## Calculated values of maximum atomic spin moments for crystals of space group R-3

We calculated the maximum atomic spin moments of 7 crystals of space group R-3 with LDA, using SIESTA, and collect the results in the table below. All calculations were performed on structures that had previously been relaxed with PBEsol. The mean atomic mass is determined by the composition and is therefore not an outcome of the calculations.

```
crystal    max. spin moment of an atom (μB)  mean atomic mass (u)
NiMo6S8                                 0.3                 59.39
CrCdF6                                  1.8                 34.80
NbVIn2O6                                1.2                 46.95
CdMoF6                                  1.6                 40.29
TiNiO3                                  1.5                 30.91
BaSc2FeO6                               1.7                 37.91
MnBO3                                   4.2                 22.75
```

The maximum atomic spin moment ranges from 0.3 μB for NiMo6S8 to 4.2 μB for MnBO3. In general, the maximum atomic spin moment decreases as the mean atomic mass increases, so that a higher mean atomic mass mostly goes with a smaller maximum atomic spin moment. For BaSc2FeO6 and TiNiO3 the trend is reversed: BaSc2FeO6 has the higher mean atomic mass of the two (37.91 u against 30.91 u), while its maximum atomic spin moment is larger (1.7 μB against 1.5 μB).